Values of mean nearest-neighbour distance, Poisson's ratio, Debye temperature and bulk modulus across crystals that contain sulfur

For this entry we calculated the mean nearest-neighbour distance, Poisson's ratio, Debye temperature and bulk modulus of 8 crystals that contain sulfur, using Stillinger-Weber as implemented in LAMMPS.

\begin{tabular}{lrrrrr}
\hline
crystal & structure & mean nearest-neighbour distance (Å) & Poisson's ratio & elastic Debye temperature (K) & bulk modulus (GPa) \\
\hline
Cd5Te3SeS & Pm & 2.6618 & 0.2823 & 218 & 47.55 \\
Cd2TeS & I-42d & 2.6128 & 0.2699 & 238 & 49.46 \\
Zn3Cd3Te4S2 & Pm & 2.5492 & 0.3077 & 240 & 59.70 \\
CdS & zinc blende & 2.5266 & 0.2221 & 332 & 61.05 \\
Zn2Cd2TeSe2S & P2 & 2.4931 & 0.2873 & 269 & 62.44 \\
Zn12Te10SeS & P1 & 2.5468 & 0.3279 & 234 & 63.32 \\
ZnCdHgS3 & P3m1 & 2.4274 & 0.3107 & 285 & 76.99 \\
Zn4Te2SeS & P-42m & 2.4673 & 0.3236 & 286 & 82.11 \\
\hline
\end{tabular}

Of all the entries, Zn4Te2SeS has the highest bulk modulus, at 82.11 GPa, and Cd5Te3SeS has the lowest, at 47.55 GPa. On the whole, the mean nearest-neighbour distance goes down as the bulk modulus goes up. Expect some exceptions. Take Zn12Te10SeS (bulk modulus 63.32 GPa, mean nearest-neighbour distance 2.5468 Å) and CdS (bulk modulus 61.05 GPa, mean nearest-neighbour distance 2.5266 Å). The first has the higher bulk modulus, but its mean nearest-neighbour distance is larger, which goes against the trend.